The transverse speed of sound, Young's modulus and bulk modulus of 13 crystals of space group Pmm2 were computed in UPET 0.3.1 at the PET-OMat-S level and are listed here.

| crystal | transverse speed of sound (km/s) | Young's modulus (GPa) | bulk modulus (GPa) |
|---|---|---|---|
| VWN2 | 4.203 | 509.55 | 354.88 |
| CoRhRu2 | 3.375 | 330.86 | 231.56 |
| NbCo2Ru | 3.305 | 278.84 | 220.23 |
| ZrNb2MoO8 | 4.167 | 276.89 | 181.99 |
| VRe3P4 | 3.114 | 274.34 | 224.80 |
| CuIrMo2 | 2.643 | 239.55 | 239.79 |
| MnFeCoNi5 | 3.224 | 229.69 | 173.86 |
| Mn2Ni4PdPt | 2.757 | 207.78 | 159.21 |
| Co3Ni2Cu3 | 2.808 | 188.35 | 179.40 |
| Al2CoNi | 3.349 | 168.15 | 143.46 |
| Si5Ge3 | 3.960 | 130.71 | 74.12 |
| Cu2AgRh | 2.105 | 119.45 | 138.15 |
| CoCuAg2 | 1.821 | 86.49 | 112.89 |

The highest bulk modulus in the table belongs to VWN2, at 354.88 GPa, and the lowest to Si5Ge3, at 74.12 GPa. The Young's modulus and the bulk modulus mostly rise together across the table. Compare NbCo2Ru with CuIrMo2: the Young's modulus is 278.84 GPa against 239.55 GPa, while the bulk modulus is 220.23 GPa against 239.79 GPa, so NbCo2Ru has the lower bulk modulus despite the higher Young's modulus.